Calculated values of minimum optical phonon frequency, density, formation energy and band gap for a set of crystals that contain barium

We ran PBE calculations in CP2K for 8 crystals that contain barium, and the table shows the resulting minimum optical phonon frequency, density, formation energy and band gap.

```
crystal     structure  min. optical phonon at Γ (cm⁻¹)  density (g/cm³)  formation energy (eV/atom)  band gap (eV)
BaCaO2         P4/mmm                           -205.1              4.6                      -2.525            2.2
BaCaHf2O6      P4/mmm                           -114.4              7.4                      -3.358            3.7
Ba2HfTiSe6      Fm-3m                            -73.0              5.8                      -1.530            0.0
Ba2HfPbO6       Fm-3m                            -47.9              8.0                      -2.554            1.7
Ba2TeO           P3m1                             25.1              4.3                      -1.802            1.2
BaCa2AsP         P4mm                             34.4              2.9                      -1.067            1.6
BaSrZn2Ge2      P-6m2                             62.2              5.1                      -0.497            0.0
BaGaGeH          P3m1                             93.5              5.2                      -0.509            0.0
```

- Averaged over the 3 crystals that contain calcium, the band gap is 2.5 eV. For the remaining crystals it is 0.6 eV.
- There is a general trend in the table for the band gap to be smaller where the formation energy is higher.
- The trend does not hold for BaCaO2 and Ba2HfPbO6. BaCaO2 has a higher formation energy than Ba2HfPbO6 (-2.525 eV/atom and -2.554 eV/atom). Its band gap of 2.2 eV is still larger than the 1.7 eV of Ba2HfPbO6.

PBE usually gives volumes slightly larger than measured, so the densities here are likely slightly too low. The phonon frequencies are listed below. Any negative number here marks an imaginary frequency, which shows that the structure is unstable in this form.